The table lists gap between filled and empty levels and defect formation energy for 13 lead vacancies in crystals that contain oxygen, all calculated with PBEsol in VASP.

```
crystal      crystal structure                                      defect  gap between filled and empty levels (eV)  defect formation energy (eV)
PbTiO3                  P2_1/m                Pb vacancy, cell of 29 atoms                                     0.948                           4.1
NbAlPb2O6               P4/mmm                Pb vacancy, cell of 29 atoms                                     0.000                           4.2
ZrTiPb2O6                 Amm2                Pb vacancy, cell of 29 atoms                                     0.860                           3.9
HfTiPb2O6                 Amm2                Pb vacancy, cell of 29 atoms                                     0.000                           4.5
PbHBrO                    Pnma                Pb vacancy, cell of 31 atoms                                     0.289                           4.4
TiSnPb2O6                  R3m  Pb vacancy (site 2 of 2), cell of 29 atoms                                     0.000                           4.8
ZrTi2Pb3O9                  Cm  Pb vacancy (5-fold site), cell of 29 atoms                                     0.000                           4.8
Ti2SnPb3O9                  Pm  Pb vacancy (site 2 of 3), cell of 29 atoms                                     0.705                           4.0
Sn3PbO4                      –         Pb vacancy, sheet, cell of 31 atoms                                     0.779                           2.5
BaPbO3                    Imma                Pb vacancy, cell of 29 atoms                                     0.000                           8.1
MoPbO4                  I4_1/a                Pb vacancy, cell of 23 atoms                                     0.476                           5.2
PbO2                      Pbcn                Pb vacancy, cell of 23 atoms                                     0.000                           9.7
HfTi4Pb5O15                 Cm  Pb vacancy (site 4 of 5), cell of 24 atoms                                     0.000                           4.8
```

Looking down the defect formation energy column, the values run from 2.5 eV for the Pb vacancy in Sn3PbO4 to 9.7 eV for the Pb vacancy in PbO2. There is a general tendency for a higher defect formation energy to come with a smaller gap between filled and empty levels. An exception is the Pb vacancy in MoPbO4 against the Pb vacancy in NbAlPb2O6. Its defect formation energy is higher (5.2 eV against 4.2 eV), yet its gap between filled and empty levels is larger (0.476 eV against 0.000 eV).

The defects are neutral, and their energies are for atoms exchanged with the pure elements.